The table covers 7 crystals of space group P6_3mc that contain selenium. Their band gap, density and lattice parameter a were obtained from calculations with LDA in Quantum ESPRESSO. The mean atomic mass follows directly from the composition and is not a calculated quantity.

| crystal | band gap (eV) | density (g/cm³) | mean atomic mass (u) | a (Å) |
|---|---|---|---|---|
| WSeS | 0.8 | 8.9 | 98.29 | 3.1884 |
| MoTeSe | 0.5 | 7.8 | 100.84 | 3.3659 |
| MoSeS | 0.6 | 6.3 | 68.99 | 3.1829 |
| NbSeS | 0.0 | 5.8 | 67.98 | 3.3344 |
| Li2SeO | 0.0 | 3.6 | 27.21 | 3.6181 |
| Na2SeO | 0.0 | 3.4 | 35.24 | 4.1587 |
| K2SeO | 0.8 | 3.2 | 43.29 | 4.6184 |

Across the table, the lattice parameter a largely falls as the density rises. Compare WSeS and MoSeS: density 8.9 g/cm³ and 6.3 g/cm³, lattice parameter a 3.1884 Å and 3.1829 Å. Despite the higher density, WSeS has the larger lattice parameter a.

The mean lattice parameter a is 4.1317 Å for the 3 crystals that contain oxygen and 3.2679 Å for all others. The largest lattice parameter a belongs to K2SeO and the smallest lattice parameter a to MoSeS. Li2SeO 3.6181 Å, Na2SeO 4.1587 Å, K2SeO 4.6184 Å: with one element moving down its group, the lattice parameter a grows at every step.